Here are calculated volume per atom, density and Fermi velocity for 9 crystals that contain sulfur. The calculations were done with HSE06 in the unnamed code. I took the mean atomic mass straight from the formula, not from the calculations.

| crystal | volume per atom (Å³) | mean atomic mass (u) | density (g/cm³) | mean Fermi velocity (×10⁵ m/s) |
|---|---|---|---|---|
| TiS (NiAs type) | 14.41 | 39.96 | 4.61 | 3.25 |
| VS (NiAs type) | 12.87 | 41.50 | 5.35 | 4.48 |
| CoS (NiAs type) | 12.23 | 45.50 | 6.18 | 5.06 |
| HfS (NiAs type) | 16.84 | 105.28 | 10.38 | 5.13 |
| NbS (NiAs type) | 15.25 | 62.48 | 6.80 | 6.74 |
| NbS (WC type) | 15.25 | 62.48 | 6.80 | 6.78 |
| TaS (NiAs type) | 15.11 | 106.50 | 11.71 | 7.62 |
| ZrS (rock salt) | 17.49 | 61.64 | 5.85 | 9.17 |
| GaS (rock salt) | 17.74 | 50.89 | 4.76 | 9.19 |

Fermi velocity ranges from 3.25 ×10⁵ m/s for TiS up to 9.19 ×10⁵ m/s for GaS. Where the volume per atom is larger, the Fermi velocity is usually higher too. HfS does not fit the trend. Compared with TaS, its volume per atom is larger (16.84 Å³ against 15.11 Å³), while its Fermi velocity is lower (5.13 ×10⁵ m/s against 7.62 ×10⁵ m/s). For the crystals that belong to the NiAs type, 6 in all, the Fermi velocity averages 5.38 ×10⁵ m/s. For the remaining ones it averages 8.38 ×10⁵ m/s. In the series VS 4.48 ×10⁵ m/s, NbS (NiAs type) 6.74 ×10⁵ m/s, TaS 7.62 ×10⁵ m/s, only one element changes, moving down its group, and the Fermi velocity goes up every time.